Computed energy above the bulk, band gap and mean nearest-neighbour distance of single layers

Tabulated are calculated energy above the bulk, band gap and mean nearest-neighbour distance (rVV10, the unnamed code) for 18 single layers.

| crystal | energy above the bulk (J/m²) | band gap (eV) | mean nearest-neighbour distance (Å) |
|---|---|---|---|
| GePbI2Br2 | 0.254 | 2.0 | 2.9886 |
| MnFeCl4 | 0.259 | 0.0 | 2.5097 |
| FeNiI4 | 0.301 | 0.0 | 2.7883 |
| GaS | 0.312 | 2.1 | 2.3730 |
| MgPSe3 | 0.323 | 1.9 | 2.3430 |
| GaInSe2 | 0.326 | 1.3 | 2.6082 |
| MnPSe3 | 0.332 | 0.0 | 2.3403 |
| HfSnTe2Se2 | 0.354 | 0.0 | 2.8232 |
| SiP | 0.361 | 1.9 | 2.2894 |
| Nb2Sn3S10 | 0.375 | 0.4 | 2.4963 |
| TiGeTe6 | 0.402 | 0.4 | 2.8345 |
| Bi2Te3 | 0.406 | 0.8 | 3.1461 |
| TiSeS | 0.423 | 0.0 | 2.4841 |
| ZnWO4 | 0.434 | 3.4 | 1.8687 |
| VCr2Te4Se2 | 0.492 | 0.0 | 2.5954 |
| Ge3SnSe2S2 | 0.500 | 1.4 | 2.5330 |
| CdAgSb3 | 0.543 | 0.0 | 2.9220 |
| Pt4SeS3O4 | 0.842 | 1.1 | 2.2484 |

Pt4SeS3O4 has the highest energy above the bulk (0.842 J/m²), GePbI2Br2 the lowest (0.254 J/m²). Energy above the bulk and mean nearest-neighbour distance show no clear relation in this table. Averaged over the 5 crystals that contain sulfur, the energy above the bulk is 0.490 J/m². The remaining crystals average 0.368 J/m².